Worked example: shear moduli of crystals of three elements

The following table contains calculated values of shear moduli for 14 crystals of three elements. The calculations were carried out in CP2K with optB88-vdW. Unlike the other values, the mean atomic mass is not a calculated result. It is taken from the formula.

| crystal | structure | shear modulus (GPa) | mean atomic mass (u) |
|---|---|---|---|
| B2PN | R3m | 183 | 16.65 |
| SrTiO3 | cubic perovskite | 113 | 36.70 |
| MoTeS | P6_3mc | 32 | 85.20 |
| La2CdS4 | spinel | 18 | 74.07 |
| AuSnAs | C2 | 23 | 130.20 |
| ZrHfCl8 | P2 | 9 | 55.33 |
| CsLaTe2 | R-3m | 16 | 131.75 |
| ZrTiS4 | P-3m1 | 28 | 44.56 |
| ScInN2 | P3m1 | 47 | 46.95 |
| WMoTe4 | P-6m2 | 25 | 131.70 |
| PbZrO3 | cubic perovskite | 82 | 69.28 |
| WMo3Te8 | P-6m2 | 24 | 124.37 |
| Cs2PtI6 | Fm-3m | 7 | 135.81 |
| LaSc3As4 | Pm-3m | 49 | 71.68 |

Of all crystals in the table, B2PN has the highest shear modulus, 183 GPa, while Cs2PtI6 has the lowest shear modulus, 7 GPa. As a rule, crystals with a higher shear modulus are seen to have a lower mean atomic mass, although there are exceptions. Not all crystals follow the trend, as WMoTe4 and ZrHfCl8 show. The shear modulus is higher for WMoTe4 (25 GPa versus 9 GPa), but the mean atomic mass of WMoTe4, 131.70 u, is higher than that of ZrHfCl8, 55.33 u.